## Results for crystals of space group C2/m: Young's modulus and maximum zone-centre phonon frequency without LO shift

Calculations with PET-MAD-S 1.6+D3(BJ) in UPET gave the Young's modulus and maximum zone-centre phonon frequency without LO shift shown below for 18 crystals of space group C2/m.

```
crystal       Young's modulus (GPa)  max. phonon at Γ, no LO shift (cm⁻¹)
Sc2Al2GaN5                    412.2                                 759.9
Sr2TaInN4                     244.3                                 657.0
Sr2NbInN4                     232.4                                 639.0
Y6ScAlN8                      266.7                                 614.9
YSc2InN4                      301.1                                 606.5
Li4AgF5                        78.8                                 554.5
ScBiN2                        244.7                                 542.0
TiSn4S10                       56.2                                 361.7
GeSeS                          52.5                                 358.2
HfPtS4                         62.1                                 344.1
GeSnSe2S2                      51.7                                 342.2
Li2ScBiS4                      82.2                                 325.2
NaIn2AgS4                      57.7                                 296.8
Hf3TiSe8                       58.6                                 254.8
Bi6Te3Se4S2                    45.8                                 223.5
Bi2Sb4Te3Se6                   47.3                                 199.3
Bi4Te2Se3S                     48.7                                 182.8
Sb4Te5Se                       44.0                                 181.9
```

Crystals with a higher Young's modulus mostly have a higher maximum zone-centre phonon frequency without LO shift as well. One exception is Li2ScBiS4 against TiSn4S10: Li2ScBiS4 has the higher Young's modulus (82.2 GPa against 56.2 GPa), yet its maximum zone-centre phonon frequency without LO shift is lower (325.2 cm⁻¹ against 361.7 cm⁻¹). Likewise, YSc2InN4 and Sr2TaInN4 do not follow the tendency: although the Young's modulus of YSc2InN4 (301.1 GPa) is higher than that of Sr2TaInN4 (244.3 GPa), the maximum zone-centre phonon frequency without LO shift of YSc2InN4 (606.5 cm⁻¹) is lower than that of Sr2TaInN4 (657.0 cm⁻¹). Averaged over the 6 crystals that contain nitrogen, the Young's modulus is 283.6 GPa. Over the remaining crystals it is 57.1 GPa. Sc2Al2GaN5 has the highest Young's modulus in the table, 412.2 GPa, and Sb4Te5Se the lowest, 44.0 GPa.